## Shear modulus and lattice parameter a in crystals of space group P-4m2

The table lists the shear modulus and lattice parameter a of 14 crystals of space group P-4m2. All values were calculated with Stillinger-Weber in LAMMPS.

| crystal | shear modulus (GPa) | a (Å) |
|---|---|---|
| Zn4TeSeS2 | 35 | 4.02 |
| ZnCd2HgS4 | 32 | 4.06 |
| Zn2TeS | 34 | 4.08 |
| Zn3CdSe4 | 29 | 4.08 |
| ZnHgTeS | 23 | 4.15 |
| Cd2SeS | 36 | 4.20 |
| ZnCd2HgSe4 | 27 | 4.21 |
| Zn6Te5S | 24 | 4.22 |
| Hg4Se3S | 20 | 4.26 |
| Hg4TeSeS2 | 18 | 4.26 |
| HgCdSe2 | 25 | 4.29 |
| Hg2TeS | 16 | 4.32 |
| ZnCdTe2 | 20 | 4.45 |
| ZnCd2HgTe4 | 18 | 4.50 |

The shear modulus and the lattice parameter a tend to move in opposite directions. A higher shear modulus usually comes with a smaller lattice parameter a. Compare Cd2SeS and ZnCd2HgS4. The shear modulus of Cd2SeS is higher: 36 GPa against 32 GPa. But its lattice parameter a is larger: 4.20 Å against 4.06 Å.